This table covers 15 crystals with the cubic Laves structure. Its columns hold the longitudinal speed of sound, Debye temperature, volume per atom and Young's modulus, which we obtain from PBEsol calculations in the unnamed code.

```
crystal  longitudinal speed of sound (km/s)  elastic Debye temperature (K)  volume per atom (Å³)  Young's modulus (GPa)
V2Mo                                    6.5                          445.8                 13.87                 217.48
Co2W                                    6.1                          495.4                 11.62                 420.71
MnCo2                                   5.8                          433.2                 11.63                 189.01
NbZn2                                   5.8                          456.8                 14.44                 242.45
V2W                                     5.8                          411.7                 13.82                 265.72
SrAl2                                   5.5                          395.0                 22.89                  95.17
ScIr2                                   5.2                          362.3                 16.37                 288.62
ZrV2                                    5.0                          191.4                 15.92                  39.33
ScCo2                                   5.0                          418.2                 12.96                 151.56
TaNb2                                   5.0                          301.4                 18.10                 169.54
BaAl2                                   4.6                          316.5                 24.63                  81.47
YZn2                                    4.5                          316.8                 18.27                 107.20
ThRh2                                   4.4                          262.6                 17.94                 154.51
ThRu2                                   4.0                          135.6                 18.07                  42.66
ThMg2                                   3.6                          203.9                 25.24                  52.64
```

On the whole, the crystals with the higher longitudinal speed of sound have the smaller volume per atom. The tendency fails for SrAl2 against ThRh2: the longitudinal speed of sound of SrAl2 is higher (5.5 km/s versus 4.4 km/s), and still its volume per atom is larger (22.89 Å³ versus 17.94 Å³). Likewise, V2Mo has a higher longitudinal speed of sound than MnCo2 (6.5 km/s against 5.8 km/s), and still its volume per atom of 13.87 Å³ is larger than the 11.63 Å³ we compute for MnCo2. We find the largest volume per atom for ThMg2, at 25.24 Å³, and the smallest volume per atom for Co2W, at 11.62 Å³.